This table lists the birefringence and maximum zone-centre phonon frequency without LO shift of 8 crystals that contain fluorine. We calculate all values with PBE in the unnamed plane-wave code.

```
crystal     structure  birefringence, extraordinary less ordinary index  max. phonon at Γ, no LO shift (cm⁻¹)
GaF3             R-3c                                              0.01                                622.65
LiHF2            R-3m                                              0.10                               1544.42
CdPb2F6        I4/mmm                                             -0.01                                368.70
RbBe2BO3F2        R32                                             -0.08                               1269.39
InF3             R-3c                                              0.01                                569.37
SnF2         P4_12_12                                              0.01                                414.21
AlF3             R-3c                                              0.00                                678.52
Ag2PtF6         P-3m1                                             -0.04                                540.54
```

The maximum zone-centre phonon frequency without LO shift and the birefringence show no clear relation in this table. The maximum zone-centre phonon frequency without LO shift falls steadily as one element moves down its group: AlF3 678.52 cm⁻¹, GaF3 622.65 cm⁻¹, InF3 569.37 cm⁻¹.